**Point defects in crystals that contain lithium: outward shift of the neighbours and maximum gap near the Fermi level**

The data set covers 8 point defects in crystals that contain lithium. Their outward shift of the neighbours and maximum gap near the Fermi level are computed values, from PBE calculations run in VASP 6.6.1.

```
crystal,crystal structure,defect,mean outward shift of neighbours (Å),max. gap near the Fermi level (eV)
LiTaO3,R3c,"Ta-on-Li antisite, cell of 40 atoms",0.01,2.678
Li6ZnO4,P4_2/nmc,"O vacancy, cell of 43 atoms",0.05,2.569
NaLiNb2O6,R3,"Nb vacancy (3-fold site), cell of 39 atoms",0.76,2.510
Li2ICl,R-3m,"I vacancy, cell of 27 atoms",-0.40,2.030
LiIO3,P6_3,"I vacancy, cell of 29 atoms",-0.60,1.849
NaLiTa2O4,P-3m1,"Na-on-Li antisite, −0.8% biaxial strain in the (0001) plane, cell of 32 atoms",0.07,1.730
LiCuO,C2/m,"Cu-on-Li antisite (5-fold site), cell of 24 atoms",0.04,1.227
LiAl5S8,F-43m,"S vacancy (next to 4 Al), cell of 27 atoms",0.00,1.117
```

Across the set, outward shift of the neighbours ranges from -0.60 Å for the I vacancy in LiIO3 to 0.76 Å for the Nb vacancy in NaLiNb2O6. There is no discernible trend connecting outward shift of the neighbours with maximum gap near the Fermi level in this set.